The table below holds calculated values of Poisson's ratio, elastic constant C12 and Young's modulus for 10 crystals that contain indium. All of them come from PET-OMat-S runs in UPET.

| crystal | structure | Poisson's ratio | C12 (GPa) | Young's modulus (GPa) |
|---|---|---|---|---|
| InAuPd2 | P4/mmm | 0.342 | 103.96 | 128 |
| In2Ni | I4/mcm | 0.335 | 61.42 | 56 |
| InNi2Cu | I4/mmm | 0.326 | 99.66 | 150 |
| In2Cu | antifluorite | 0.325 | 40.75 | 58 |
| In2Co | P4/mmm | 0.292 | 35.58 | 111 |
| Ga3InBSb5 | R3m | 0.278 | 30.06 | 63 |
| Mn3InC | Pm-3m | 0.276 | 67.74 | 150 |
| LiGd2ZnIn2 | P-6m2 | 0.257 | 27.76 | 66 |
| Ga2InP3 | P3m1 | 0.256 | 40.60 | 100 |
| La3InSi | Pm-3m | 0.209 | 2.31 | 58 |

The Poisson's ratio ranges from 0.209 for La3InSi to 0.342 for InAuPd2. The table shows a tendency for the elastic constant C12 to increase with the Poisson's ratio. Compare In2Cu with Mn3InC: In2Cu has the higher Poisson's ratio (0.325 versus 0.276) but the lower elastic constant C12 (40.75 GPa versus 67.74 GPa). InNi2Cu and In2Cu have nearly the same Poisson's ratio (0.326 and 0.325) but clearly different elastic constants C12 (99.66 GPa and 40.75 GPa).